This table holds calculated values of minimum direct gaps for 9 crystals of two elements. The calculations used mBEEF and were run in VASP. The crystal structures had been relaxed with r2SCAN+D3(BJ) before these calculations. The mean atomic mass listed here is derived from the formula rather than calculated.

```
crystal  structure  minimum direct gap (eV)  mean atomic mass (u)
HgSe        P3_221                      1.2                139.78
WSe2      P6_3/mmc                      1.5                113.93
InSe           R3m                      0.9                 96.90
GaSe           R3m                      1.6                 74.35
Sb2S3         Pnma                      1.7                 67.94
SiSe2    CdI2 type                      1.7                 62.01
AlSe           R3m                      2.9                 52.98
SiS2     CdI2 type                      2.6                 30.74
SiO2     CdI2 type                      7.6                 20.03
```

The minimum direct gap is largest for SiO2 at 7.6 eV and smallest for InSe at 0.9 eV. In most pairs of crystals, the one with the larger minimum direct gap has the lower mean atomic mass. HgSe and InSe go against this tendency. HgSe has the larger minimum direct gap (1.2 eV against 0.9 eV), yet its mean atomic mass, 139.78 u, is higher than that of InSe, 96.90 u. The 6 crystals that contain selenium have a mean minimum direct gap of 1.6 eV, the others one of 4.0 eV.